Table of elastic constant C33, density of states near the Fermi level and bulk modulus: crystals of two elements

The table below lists the elastic constant C33, density of states near the Fermi level and bulk modulus of 9 crystals of two elements, which I calculated with PBE in VASP 6.6.1.

```
crystal  structure  C33 (GPa)  DOS within 0.2 eV of the Fermi level (states/eV per atom)  bulk modulus (GPa)
Ag2Hg       P6/mmm      138.8                                                       0.32               72.31
HfH2        I4/mmm      176.8                                                       0.18              147.84
Ru2W         P-3m1      504.1                                                       0.96              288.04
PdIr        P4/mmm      338.3                                                       1.30              254.66
Si5Pb         P3m1      136.2                                                       0.15               66.03
HfBe5       P6/mmm      279.6                                                       0.23              131.73
Si3Sn         P3m1      162.0                                                       0.08               67.97
Pd2Si       I4/mmm      184.5                                                       0.43              159.33
MgAl          R-3m      103.9                                                       0.42               52.89
```

On the whole, the bulk modulus is higher where the elastic constant C33 is higher. One pair that does not fit is HfBe5 (elastic constant C33 279.6 GPa, bulk modulus 131.73 GPa) and HfH2 (elastic constant C33 176.8 GPa, bulk modulus 147.84 GPa). The elastic constant C33 of HfBe5 is higher, and still its bulk modulus is lower. Ru2W has the highest elastic constant C33 in the table, 504.1 GPa, and MgAl has the lowest elastic constant C33, 103.9 GPa.